Below you will find 10 films with (100) faces that contain silicon with their ionisation energy and electron affinity, all of them computed with PBEsol in SIESTA 5.4.2.

```
crystal        crystal structure                    film  ionisation energy (eV)  electron affinity (eV)
TiSiO4(100)                 Cmmm                   9.4 Å                     7.5                    6.85
SnSiO4(100)               Pmn2_1                   8.9 Å                     6.3                    5.93
Si3GeC2(100)                Imm2                   8.0 Å                     5.1                    4.95
SiO2(100)                 rutile                   6.4 Å                     8.7                    4.24
Si2SO3(100)                    –   8 Å, S at the surface                     4.2                    3.66
Si3GeSn2(100)               Imm2         8.2 Å, H-capped                     4.4                    3.50
SiSn(100)                   Pmm2         6.3 Å, H-capped                     4.6                    3.20
Si3Sn(100)                  Pmma         4.0 Å, H-capped                     5.0                    3.16
Si2Ge3Sn(100)              I-4m2         4.0 Å, H-capped                     4.6                    3.12
NaAlSi(100)                    –  8 Å, Al at the surface                     3.1                    3.04
```

As a rule, a higher ionisation energy goes with a larger electron affinity in this table, with some exceptions. This does not hold for Si3Sn(100) and Si2SO3(100). Although Si3Sn(100) has a higher ionisation energy, 5.0 eV against 4.2 eV, its electron affinity of 3.16 eV is smaller than the 3.66 eV of Si2SO3(100). The electron affinity ranges from 3.04 eV for NaAlSi(100) to 6.85 eV for TiSiO4(100). Taking the 4 crystals that contain oxygen on their own, their electron affinity averages 5.17 eV, against 3.50 eV for the rest. The ionisation energy is almost the same for Si3GeC2(100) and Si3Sn(100), 5.1 eV and 5.0 eV, while the electron affinity differs clearly, 4.95 eV against 3.16 eV.